The table lists band gaps for 8 crystals that contain indium, calculated with LAK in VASP. The geometries of the crystals come from an earlier relaxation with PBE. The mean atomic mass depends only on the formula of a crystal and is therefore not part of the calculated results.

\begin{tabular}{lrr}
\hline
crystal & band gap (eV) & mean atomic mass (u) \\
\hline
AlInAsP (I2\_12\_12\_1) & 2.017 & 61.9 \\
Y4AlInN6 (Pmmm) & 1.626 & 48.5 \\
GaInN2 (R3m) & 0.724 & 53.1 \\
Ga2In3BN6 (P3m1) & 0.695 & 48.2 \\
AlIn4BAs6 (C222) & 0.658 & 78.9 \\
LiInCuS3 (Imm2) & 0.000 & 46.9 \\
InPt5P (P4/mmm) & 0.000 & 160.2 \\
GaInN2 (P4/mmm) & 0.000 & 53.1 \\
\hline
\end{tabular}

Knowing the band gap of a crystal in this set says little about its mean atomic mass. The 3 crystals that contain aluminium have a mean band gap of 1.434 eV, compared with 0.284 eV for the others.